# Calculated values of density of states near the Fermi level and work function for films with (100) faces

The table collects the calculated density of states near the Fermi level and work function of 12 films with (100) faces, obtained with optB88-vdW as implemented in SIESTA 5.4.2. The geometries used here had been obtained beforehand by relaxation with PBEsol.

| crystal | crystal structure | film | DOS within 0.2 eV of the Fermi level (states/eV per atom) | work function (eV) |
|---|---|---|---|---|
| LaYSi(100) | I4/mmm | 4.4 Å | 1.4 | 1.754 |
| Zr2Ga(100) | I4/mcm | 6.6 Å | 1.2 | 3.020 |
| ReMo4(100) | C2/m | 6.4 Å | 1.2 | 3.979 |
| CoPdGe(100) | P4/nmm | 3.6 Å | 1.0 | 4.697 |
| Ta3Ga2(100) | P4/mbm | 3.4 Å | 1.0 | 4.301 |
| LiIr3(100) | Imm2 | 8.0 Å | 0.9 | 4.207 |
| PdPtSiGe(100) | Pmn2_1 | 3.6 Å | 0.5 | 4.926 |
| Nb2Te3(100) | C2/m | 6.2 Å | 0.5 | 4.651 |
| ZrCuSiAs(100) | P4/nmm | 7.3 Å | 0.5 | 4.574 |
| AgIrGe2(100) | Pmn2_1 | 5.5 Å | 0.5 | 4.410 |
| PdPtSi(100) | C2/m | 13.1 Å | 0.3 | 4.836 |
| PtSi(100) | Pnma | 11.1 Å | 0.3 | 5.030 |

Across the table, a higher density of states near the Fermi level mostly coincides with a smaller work function. Counter to the trend, CoPdGe(100) shows a work function of 4.697 eV, which is larger than the 4.410 eV found for AgIrGe2(100), even though CoPdGe(100) has the higher density of states near the Fermi level (1.0 states/eV per atom against 0.5 states/eV per atom). Averaged over the 3 crystals that contain platinum, the work function is 4.931 eV. For the other crystals, the average is 3.955 eV.